## Point defects in crystals that contain cadmium, calculated defect formation energy and maximum gap near the Fermi level

Values of defect formation energy and maximum gap near the Fermi level are given for 11 point defects in crystals that contain cadmium. All were obtained from PBEsol calculations performed with Quantum ESPRESSO.

```
crystal      crystal structure                                               defect  defect formation energy (eV)  max. gap near the Fermi level (eV)
Mg6ZnCdO8                 P2/m           Mg vacancy (site 4 of 4), cell of 31 atoms                         8.348                                 2.6
ZnCdGe2O6                   R3           Ge vacancy (site 2 of 2), cell of 39 atoms                        10.227                                 1.6
CdZnS2                    P3m1  S vacancy (next to 1 Cd and 3 Zn), cell of 31 atoms                         3.358                                 1.3
Zn3Cd2Se2S3                R3m     S-on-Cd antisite (next to 4 S), cell of 30 atoms                         3.040                                 1.1
MgZn2CdO4                   Cm           Zn vacancy (site 1 of 2), cell of 31 atoms                         5.881                                 0.9
ZnCdTe2                  I-42d                    Te interstitial, cell of 33 atoms                         1.926                                 0.8
CdTe               zinc blende                  Te-on-Cd antisite, cell of 32 atoms                         1.490                                 0.5
ZnCd4Te4Se                 R3m           Te vacancy (site 4 of 4), cell of 29 atoms                         2.324                                 0.5
Cd2HgTe3                 I-4m2                    Cd interstitial, cell of 31 atoms                         0.607                                 0.5
Cd2TeSe                  P-4m2                    Te interstitial, cell of 33 atoms                         1.480                                 0.4
Cd4TeSeS2                 Amm2                   S-on-Te antisite, cell of 32 atoms                        -0.699                                 0.3
```

In general, the defect formation energy is higher where the maximum gap near the Fermi level is larger. The Mg vacancy in Mg6ZnCdO8 departs from this tendency: its maximum gap near the Fermi level is larger than that of the Ge vacancy in ZnCdGe2O6 (2.6 eV against 1.6 eV), yet its defect formation energy is lower (8.348 eV against 10.227 eV). Averaged over the 3 crystals that contain oxygen, the maximum gap near the Fermi level is 1.7 eV. Over the other crystals it is 0.7 eV. Defect energies are stated for neutral defects, with the pure elements as the reservoir for atoms added or removed.